Calculated values of defect formation energy and maximum shift of a host atom for 8 magnesium interstitials follow. All runs used SevenNet-0 in SevenNet.

```
crystal    crystal structure                             defect  defect formation energy (eV)  max. shift of a host atom (Å)
MgZnO2                Pmc2_1  Mg interstitial, cell of 33 atoms                         1.780                           1.12
Mg2NCl                  R-3m  Mg interstitial, cell of 29 atoms                         2.832                           2.18
MgO                 P6_3/mmc  Mg interstitial, cell of 33 atoms                         9.383                           0.20
MgTa2O6               Pmn2_1  Mg interstitial, cell of 37 atoms                        -1.011                           0.29
MgSiN2                Pna2_1  Mg interstitial, cell of 33 atoms                         4.922                           1.58
La2MgIn9               P-3m1  Mg interstitial, cell of 37 atoms                         0.150                           0.57
Mg2Zn3O5                 R3m  Mg interstitial, cell of 31 atoms                         1.044                           0.69
MgZnGe2O6                 R3  Mg interstitial, cell of 41 atoms                         1.733                           0.52
```

Across these entries, maximum shift of a host atom and defect formation energy vary without a clear connection. The highest defect formation energy belongs to the Mg interstitial in MgO, the lowest to the Mg interstitial in MgTa2O6.

The pure elements serve as the reservoir for exchanged atoms, and every defect is neutral.